Crystals that contain gold: densities of states near the Fermi level

Here we have calculated the densities of states near the Fermi level for 8 crystals that contain gold, using PBEsol as the method and FLEUR MaX-R8.1 as the program, and collected the results in a table. It is important to know that the atomic positions and cell shapes came from an earlier relaxation with PBE. The mean atomic mass in the table is not a result of the calculations. It follows directly from the chemical formula.

```
crystal,structure,mean atomic mass (u),DOS within 0.2 eV of the Fermi level (states/eV per atom)
Au7Mo,Im-3m,184.34,0.507
CuAuSn8,C222,121.02,0.447
In4Au,I4/mmm,131.25,0.411
Al2Au,antifluorite,83.64,0.307
LaAu2Si2,I4/mmm,117.80,0.279
LaAl3Au,I4mm,83.37,0.264
TaAuPb2O6,Fm-3m,88.83,0.264
LiAu,CsCl type,101.95,0.239
```

If we sort the table by density of states near the Fermi level, Au7Mo comes out on top with 0.507 states/eV per atom, and LiAu sits at the bottom with 0.239 states/eV per atom. As a rule of thumb for this table, a higher mean atomic mass mostly comes with a higher density of states near the Fermi level, even if not every pair of crystals follows it. Not every pair follows the trend, however. LiAu has a higher mean atomic mass than Al2Au, with 101.95 u compared with 83.64 u, but its density of states near the Fermi level of 0.239 states/eV per atom is lower than the 0.307 states/eV per atom of Al2Au.